**Effective electron mass and band gap of single layers**

This brief collects calculated values of effective electron mass and band gap for 11 single layers. All calculations were done with r2SCAN in VASP 6.6.1.

| crystal | electron mass (mₑ) | band gap (eV) |
|---|---|---|
| In2BrCl | 0.4 | 2.8 |
| Ga6Se5S | 0.2 | 2.5 |
| Zr4BrN4Cl3 | 0.4 | 2.2 |
| In4SeS3 | 0.2 | 2.1 |
| Ga8Te3Se5 | 0.2 | 2.0 |
| BiSBr | 0.2 | 1.9 |
| AlIn5Te6 | 0.4 | 1.9 |
| As6Te4Se4S | 0.1 | 1.1 |
| TiSn3S8 | 0.5 | 0.8 |
| Ga4Te3Se3 | 0.3 | 0.8 |
| HgSnBi4Te8 | 0.1 | 0.4 |

Knowing the band gap of a crystal here says little about its effective electron mass. Of the crystals listed, 3 contain bromine. Their mean band gap is 2.3 eV, compared with 1.4 eV for the others.